Overview of change in volume per atom and distance to the site's neighbours in bismuth-doped crystals

For 19 bismuth-doped crystals, the change in volume per atom and distance to the site's neighbours were calculated with PET-MAD-S 1.6 in UPET. The results are given below.

| crystal | crystal structure | defect | change in volume (%) | mean distance to neighbours (Å) |
|---|---|---|---|---|
| MgZn3O4 | P3m1 | Bi-doped, cell of 32 atoms | 3.800 | 2.222 |
| MoP | WC type | Bi-doped, cell of 36 atoms | 3.311 | 2.652 |
| Si3GeC2 | C222 | Bi-doped, cell of 24 atoms | 3.275 | 2.477 |
| Mg3Zn2O5 | R-3m | Bi-doped, cell of 70 atoms | 2.649 | 2.311 |
| Zn2TeSe | R3m | Bi-doped, cell of 28 atoms | 2.313 | 2.639 |
| Si | P6_3/mmc | Bi-doped, cell of 36 atoms | 1.998 | 2.623 |
| Cu2HgSnTe4 | I-42m | Bi-doped, cell of 32 atoms | 1.872 | 3.039 |
| BAs | zinc blende | Bi-doped, cell of 54 atoms | 1.725 | 2.257 |
| Ga2Se3 | Cc | Bi-doped, cell of 50 atoms | 1.295 | 2.685 |
| GeSn | zinc blende | Bi-doped, cell of 32 atoms | 1.231 | 2.780 |
| LaNiAuSn2 | Cmme | Bi-doped, cell of 30 atoms | 0.841 | 2.834 |
| Si5Ge5Pb2 | P3m1 | Bi-doped, cell of 36 atoms | 0.732 | 2.642 |
| Si3Sn | P-4m2 | Bi-doped, cell of 32 atoms | 0.684 | 2.662 |
| Ge2Sb2Te5 | Cm | Bi-doped, cell of 36 atoms | 0.638 | 3.135 |
| IrSnSe | P2_1/c | Bi-doped, cell of 36 atoms | 0.616 | 2.729 |
| ZnTe | P6_422 | Bi-doped, cell of 24 atoms | 0.465 | 2.676 |
| Mg3TeC | Pm-3m | Bi-doped, cell of 40 atoms | -0.079 | 3.116 |
| SnPbTe2 | P4/mmm | Bi-doped, cell of 32 atoms | -0.373 | 3.196 |
| NbTe2 | C2/m | Bi-doped, cell of 27 atoms | -1.064 | 2.920 |

- As a rule, the change in volume per atom falls as the distance to the site's neighbours rises, although individual crystals deviate.
- Compare Bi-doped MoP and Bi-doped BAs: the distance to the site's neighbours is 2.652 Å for Bi-doped MoP and 2.257 Å for Bi-doped BAs, so Bi-doped MoP has the larger distance to the site's neighbours. Its change in volume per atom is nevertheless larger, at 3.311 % against 1.725 %.
- Likewise, Bi-doped Cu2HgSnTe4 has a larger distance to the site's neighbours than Bi-doped Si3Sn (3.039 Å and 2.662 Å), while its change in volume per atom of 1.872 % is larger than the 0.684 % found for Bi-doped Si3Sn.